Table of crystals of three elements with volume per atom, maximum zone-centre phonon frequency without LO shift, band gap and formation energy

The volume per atom, maximum zone-centre phonon frequency without LO shift, band gap and formation energy of 10 crystals of three elements are given below. Each value is a calculated result. The calculations used PBE+D3(BJ) in VASP 6.6.1.

```json
[
  {"crystal": "MgAlSi", "structure": "P4/nmm", "volume per atom (Å³)": 17.33, "max. phonon at Γ, no LO shift (cm⁻¹)": 379.20, "band gap (eV)": 0.000, "formation energy (eV/atom)": -0.041},
  {"crystal": "In2SbAs", "structure": "P3m1", "volume per atom (Å³)": 31.75, "max. phonon at Γ, no LO shift (cm⁻¹)": 202.71, "band gap (eV)": 0.000, "formation energy (eV/atom)": -0.074},
  {"crystal": "VSbSe4", "structure": "P-6m2", "volume per atom (Å³)": 22.28, "max. phonon at Γ, no LO shift (cm⁻¹)": 308.33, "band gap (eV)": 0.000, "formation energy (eV/atom)": -0.263},
  {"crystal": "Al2AsP", "structure": "P-4m2", "volume per atom (Å³)": 21.45, "max. phonon at Γ, no LO shift (cm⁻¹)": 421.15, "band gap (eV)": 1.203, "formation energy (eV/atom)": -0.490},
  {"crystal": "LiH2N", "structure": "Fddd", "volume per atom (Å³)": 7.38, "max. phonon at Γ, no LO shift (cm⁻¹)": 3417.75, "band gap (eV)": 3.565, "formation energy (eV/atom)": -0.578},
  {"crystal": "TaMoSe4", "structure": "P-6m2", "volume per atom (Å³)": 20.33, "max. phonon at Γ, no LO shift (cm⁻¹)": 335.33, "band gap (eV)": 0.000, "formation energy (eV/atom)": -0.729},
  {"crystal": "Cs3HI2", "structure": "P4/mmm", "volume per atom (Å³)": 54.63, "max. phonon at Γ, no LO shift (cm⁻¹)": 515.93, "band gap (eV)": 3.013, "formation energy (eV/atom)": -1.160},
  {"crystal": "ZnSn5O6", "structure": "Pmm2", "volume per atom (Å³)": 17.45, "max. phonon at Γ, no LO shift (cm⁻¹)": 533.55, "band gap (eV)": 0.252, "formation energy (eV/atom)": -1.297},
  {"crystal": "AlBiO3", "structure": "P3m1", "volume per atom (Å³)": 13.24, "max. phonon at Γ, no LO shift (cm⁻¹)": 731.08, "band gap (eV)": 1.206, "formation energy (eV/atom)": -1.783},
  {"crystal": "ZrMo2O8", "structure": "P-3m1", "volume per atom (Å³)": 16.11, "max. phonon at Γ, no LO shift (cm⁻¹)": 986.09, "band gap (eV)": 3.142, "formation energy (eV/atom)": -2.403}
]
```

The band gap mostly grows with the maximum zone-centre phonon frequency without LO shift. A few crystals may break this pattern. ZnSn5O6 and Al2AsP go against this tendency. ZnSn5O6 has the higher maximum zone-centre phonon frequency without LO shift, 533.55 cm⁻¹ against 421.15 cm⁻¹. Yet its band gap is smaller, 0.252 eV against 1.203 eV.